The substitution energy, change in volume per atom and distance to the site's neighbours of point defects in crystals that contain carbon

The values in the table were not taken from experiment but calculated with PET-MAD-S 1.6 in UPET 0.3.1: they gave the substitution energy, change in volume per atom and distance to the site's neighbours of 10 point defects in crystals that contain carbon.

| crystal | crystal structure | defect | substitution energy (eV) | change in volume (%) | mean distance to neighbours (Å) |
|---|---|---|---|---|---|
| SiC | R-3m | As-doped, cell of 28 atoms | 1.33 | 0.379 | 1.9611 |
| WMoC2 | Pmm2 | B-doped, cell of 32 atoms | 0.10 | 0.397 | 2.2274 |
| Ti2CN | P4/mmm | B-doped, cell of 32 atoms | 0.96 | 0.596 | 2.1705 |
| Nb2GaC | P6_3/mmc | P-doped, cell of 32 atoms | 1.19 | 2.710 | 2.3478 |
| Zr4CN3 | R-3m | Nb-doped, cell of 32 atoms | 1.23 | −0.764 | 2.3016 |
| Si7C | P-43m | P-doped, cell of 32 atoms | −1.55 | 3.234 | 2.3607 |
| Hf3TiAl2C2 | P3m1 | Zr-doped, cell of 32 atoms | −0.06 | 1.301 | 2.2776 |
| Y2H2C | P-3m1 | Si-doped, cell of 30 atoms | 0.96 | 4.374 | 2.7412 |
| TiC | rock salt | Bi-doped, cell of 32 atoms | 8.29 | 3.028 | 2.3070 |
| Zr2SnC | P6_3/mmc | Cl-doped, cell of 32 atoms | 1.02 | 1.634 | 2.5057 |

In this set, the change in volume per atom ranged from −0.764 % for Nb-doped Zr4CN3 to 4.374 % for Si-doped Y2H2C. Crystals with a larger distance to the site's neighbours mostly had a larger change in volume per atom as well, though the tendency was not strict. This did not hold for Nb-doped Zr4CN3 and B-doped Ti2CN. Although the distance to the site's neighbours was larger for Nb-doped Zr4CN3 (2.3016 Å) than for B-doped Ti2CN (2.1705 Å), the change in volume per atom of Nb-doped Zr4CN3 (−0.764 %) was smaller than that of B-doped Ti2CN (0.596 %). The crystals Nb-doped Zr4CN3 and Zr-doped Hf3TiAl2C2 had nearly the same distance to the site's neighbours, 2.3016 Å and 2.2776 Å, but clearly different changes in volume per atom, −0.764 % and 1.301 %.